### Computed density, volume per atom and formation energy for crystals that contain sulfur

Using PBE in Quantum ESPRESSO 7.5, density, volume per atom and formation energy were calculated for 9 crystals that contain sulfur, and the table gives the results. The mean atomic mass is not a result of the calculations but follows directly from the formula.

| crystal | density (g/cm³) | volume per atom (Å³) | formation energy (eV/atom) | mean atomic mass (u) |
|---|---|---|---|---|
| ZrSO5 (Pnma) | 2.92 | 16.5 | -2.23 | 29.0 |
| HfMoS5 (I4mm) | 2.94 | 35.1 | -0.47 | 62.1 |
| Rb8Se3S (Pm-3m) | 3.04 | 43.4 | -1.05 | 79.4 |
| CsLiSO4 (P6_3) | 3.29 | 17.0 | -1.90 | 33.7 |
| MgZn3CdS5 (R3m) | 3.74 | 21.9 | -0.90 | 49.3 |
| Cd2BiAsS6 (P-31m) | 4.51 | 25.8 | -0.20 | 70.1 |
| ZnCd2SeS2 (P3m1) | 4.75 | 25.2 | -0.67 | 72.2 |
| LaBiS3 (P3m1) | 5.54 | 26.6 | -1.20 | 88.8 |
| Hg3TeSeS (Imm2) | 7.40 | 31.4 | -0.14 | 140.1 |

With 43.4 Å³, Rb8Se3S has the largest volume per atom in the table, while ZrSO5 has the smallest, 16.5 Å³. A tendency is clear: where the volume per atom is larger, the mean atomic mass is mostly higher too. HfMoS5 runs against this: its volume per atom is larger than that of ZnCd2SeS2 (35.1 Å³ against 25.2 Å³), yet its mean atomic mass, 62.1 u, is lower than the 72.2 u of ZnCd2SeS2. The 3 crystals that contain selenium have a mean volume per atom of 33.3 Å³, the others one of 23.8 Å³.